The following table reports the density of states near the Fermi level and change in volume per atom of 11 point defects in crystals that contain nitrogen. All values were computed at the PBEsol level with VASP.

```json
[
  {"crystal": "HfTi2N3", "crystal structure": "P-3m1", "defect": "W-doped, cell of 24 atoms", "DOS within 0.4 eV of the Fermi level (states/eV per atom)": 0.39, "change in volume (%)": -1.29},
  {"crystal": "CrMoN2", "crystal structure": "P6_3/mmc", "defect": "12.5% Ti", "DOS within 0.4 eV of the Fermi level (states/eV per atom)": 0.58, "change in volume (%)": -0.42},
  {"crystal": "Al4PN3", "crystal structure": "P3m1", "defect": "8.33% C", "DOS within 0.4 eV of the Fermi level (states/eV per atom)": 0.05, "change in volume (%)": -0.03},
  {"crystal": "Zr2TiN3", "crystal structure": "P-3m1", "defect": "Mo-doped, cell of 24 atoms", "DOS within 0.4 eV of the Fermi level (states/eV per atom)": 0.35, "change in volume (%)": 0.18},
  {"crystal": "Zr2Ti3N5", "crystal structure": "I4/mmm", "defect": "10% C", "DOS within 0.4 eV of the Fermi level (states/eV per atom)": 0.39, "change in volume (%)": 0.85},
  {"crystal": "Fe3N", "crystal structure": "P6_322", "defect": "O-doped, cell of 24 atoms", "DOS within 0.4 eV of the Fermi level (states/eV per atom)": 0.91, "change in volume (%)": 0.92},
  {"crystal": "Hf4CN3", "crystal structure": "C2/m", "defect": "25% Zr", "DOS within 0.4 eV of the Fermi level (states/eV per atom)": 0.27, "change in volume (%)": 1.08},
  {"crystal": "TiNbCN", "crystal structure": "P3m1", "defect": "25% B", "DOS within 0.4 eV of the Fermi level (states/eV per atom)": 0.72, "change in volume (%)": 1.58},
  {"crystal": "MoN", "crystal structure": "WC type", "defect": "As-doped, cell of 36 atoms", "DOS within 0.4 eV of the Fermi level (states/eV per atom)": 0.52, "change in volume (%)": 3.83},
  {"crystal": "Zr4HfN5", "crystal structure": "R-3m", "defect": "20% B", "DOS within 0.4 eV of the Fermi level (states/eV per atom)": 0.34, "change in volume (%)": 4.02},
  {"crystal": "VN", "crystal structure": "NiAs type", "defect": "25% S", "DOS within 0.4 eV of the Fermi level (states/eV per atom)": 0.60, "change in volume (%)": 11.79}
]
```

In the present data, the density of states near the Fermi level gives no reliable indication of the change in volume per atom. The change in volume per atom is largest for VN with 25% S (11.79 %) and smallest for W-doped HfTi2N3 (-1.29 %).